I calculated the volume per atom and net spin moment per atom of 13 crystals of four elements with PBE, using VASP 6.6.1, and put the results in the table below. The mean atomic mass in the table is taken from the formula and is not a calculation result.

| crystal | volume per atom (Å³) | mean atomic mass (u) | net moment per atom (μB) |
|---|---|---|---|
| Ti2Nb2Ni2C (I-4m2) | 13.83 | 59 | 0.000 |
| Hf9CrGaMo3 (P6_3/mmc) | 19.84 | 144 | 0.000 |
| Y3Ni2Rh2Ge4 (Immm) | 18.42 | 80 | 0.000 |
| TaCoPtAs3 (Pmc2_1) | 15.94 | 110 | 0.000 |
| BaCo6Ni3As5 (P6_3/mmc) | 14.70 | 69 | 0.086 |
| FeCoNi2B4 (Cm) | 7.98 | 34 | 0.156 |
| MnSnSb2O8 (C2/m) | 14.65 | 45 | 0.388 |
| V2GaIn2Sb5 (Imm2) | 32.46 | 101 | 0.400 |
| LuMnIn2Ni4 (R-3m) | 15.28 | 87 | 0.532 |
| Y2Mn12GaGe11 (P6mm) | 14.57 | 66 | 0.885 |
| Zn2AlFe20C6 (Fm-3m) | 10.01 | 46 | 1.299 |
| MnCoTeSe (P3m1) | 18.70 | 80 | 1.325 |
| MnFeCo9Pt (P3m1) | 11.61 | 70 | 1.728 |

Of all the entries, V2GaIn2Sb5 comes out with the largest volume per atom (32.46 Å³), while the smallest volume per atom belongs to FeCoNi2B4 (7.98 Å³). As a rough trend, the entries with a higher mean atomic mass also have a larger volume per atom. I'd point to MnFeCo9Pt and MnSnSb2O8 as one exception. The mean atomic mass is 70 u for MnFeCo9Pt and 45 u for MnSnSb2O8, while the volume per atom is 11.61 Å³ for MnFeCo9Pt and 14.65 Å³ for MnSnSb2O8, so the volume per atom of MnFeCo9Pt is smaller despite its higher mean atomic mass. TaCoPtAs3 and MnCoTeSe break the trend as well. TaCoPtAs3 has the higher mean atomic mass of the two (110 u vs. 80 u), but its volume per atom of 15.94 Å³ is smaller than the 18.70 Å³ I get for MnCoTeSe.

I should add that a calculation like this does not show whether all of these crystals can be made, and some exist only on paper.